The table below lists 11 films with (010) faces that contain oxygen with their minimum direct gap, electron affinity and mean nearest-neighbour distance. All values were calculated with r2SCAN in VASP 6.6.1.

| crystal | crystal structure | film | minimum direct gap (eV) | electron affinity (eV) | mean nearest-neighbour distance (Å) |
|---|---|---|---|---|---|
| In2O3(010) | Pbcn | 11.1 Å | 0.699 | 5.89 | 2.1162 |
| SiGeO4(010) | Cmmm | 6.1 Å | 3.230 | 5.11 | 1.7711 |
| MgV2O6(010) | C2/m | 3.5 Å | 2.883 | 4.90 | 1.7229 |
| SnSiO4(010) | P2_12_12 | 4.9 Å | 3.664 | 4.76 | 1.7209 |
| Ti2N2O(010) | Cc | 10.2 Å | 1.994 | 4.57 | 1.8823 |
| HfTiO4(010) | P2_12_12 | 5.1 Å | 3.359 | 3.65 | 1.8609 |
| Ca2PbO4(010) | Pbam | 14.6 Å | 2.165 | 3.22 | 2.2129 |
| Si2N2O(010) | Cmc2_1 | 11.1 Å | 3.812 | 3.10 | 1.6463 |
| Y2O3(010) | Pccn | 6.1 Å | 3.207 | 2.74 | 2.2112 |
| Sc2HfGeO7(010) | Cm | 13.2 Å | 4.421 | 2.50 | 1.8790 |
| CaAl2O4(010) | P2_1/m | 7.5 Å | 4.595 | 1.02 | 1.9306 |

If you compare pairs of crystals, the one with the larger minimum direct gap mostly has the smaller electron affinity. The tendency does not hold for SiGeO4(010) and Ti2N2O(010). The minimum direct gap of SiGeO4(010) is 3.230 eV and that of Ti2N2O(010) is 1.994 eV, but the electron affinity of SiGeO4(010) (5.11 eV) is larger than that of Ti2N2O(010) (4.57 eV).